# Effective hole mass, density and minimum direct gap for a set of crystals of three elements

For 9 crystals of three elements, the effective hole mass, density and minimum direct gap were calculated with LDA, using VASP 6.6.1, and are collected in the table below.

| crystal | hole mass (mₑ) | density (g/cm³) | minimum direct gap (eV) |
|---|---|---|---|
| Ga4InN5 (R3m) | 0.453 | 6.5 | 0.775 |
| Sr3P2O8 (R-3m) | 1.824 | 4.7 | 5.883 |
| TaGaO4 (P1) | 1.923 | 6.3 | 3.982 |
| La2Si3O9 (P6_3/m) | 2.634 | 4.4 | 4.556 |
| TiAsCl (P3m1) | 1.373 | 4.5 | 0.772 |
| SbPO5 (C2/c) | 2.618 | 4.5 | 3.006 |
| AlGa3P4 (P-43m) | 0.244 | 3.8 | 1.468 |
| NaAsF4 (R-3m) | 3.514 | 4.1 | 4.005 |
| Al3GaS6 (R3) | 0.644 | 3.4 | 2.110 |

Comparing the effective hole mass with the density, no clear pattern appears in these data.